The numbers below are calculated, not measured. They give density of states near the Fermi level and lattice parameter a for 8 crystals with the zinc-blende structure, from PBEsol runs in VASP.

| crystal | DOS within 0.2 eV of the Fermi level (states/eV per atom) | a (Å) |
|---|---|---|
| LiC | 1.14 | 4.677 |
| TaC | 0.36 | 4.795 |
| FeSi | 1.53 | 5.102 |
| PtSe | 0.85 | 5.616 |
| ZrS | 1.07 | 5.686 |
| RhTe | 0.88 | 5.829 |
| SnP | 1.01 | 6.119 |
| NaAs | 2.05 | 6.460 |

Sorting by lattice parameter a doesn't put the densities of states near the Fermi level in any clear order. Of all these crystals, NaAs has the largest lattice parameter a and LiC the smallest. The values are 6.460 Å and 4.677 Å.